Crystals of space group P6_3/mmc: bulk modulus and elastic constant C11

For 7 crystals of space group P6_3/mmc, the table gives the bulk modulus and elastic constant C11 as calculated with EAM in LAMMPS. The mean atomic mass is not a calculated result. It follows from the formula.

| crystal | bulk modulus (GPa) | C11 (GPa) | mean atomic mass (u) |
|---|---|---|---|
| Au | 166.31 | 210.04 | 196.97 |
| Ag3Pt | 136.40 | 203.76 | 129.67 |
| Ag | 104.09 | 150.57 | 107.87 |
| TiAg3 | 109.77 | 155.59 | 92.87 |
| Ni2Mo | 156.55 | 251.38 | 71.11 |
| CoCu3 | 133.11 | 219.60 | 62.39 |
| Mg | 37.35 | 65.97 | 24.30 |

The elastic constant C11 and the bulk modulus tend to rise together. Ni2Mo and Au run against this tendency. Ni2Mo has the higher elastic constant C11, 251.38 GPa against 210.04 GPa, but its bulk modulus, 156.55 GPa, is lower than the 166.31 GPa of Au. Highest value of elastic constant C11: Ni2Mo, 251.38 GPa. Lowest value: Mg, 65.97 GPa.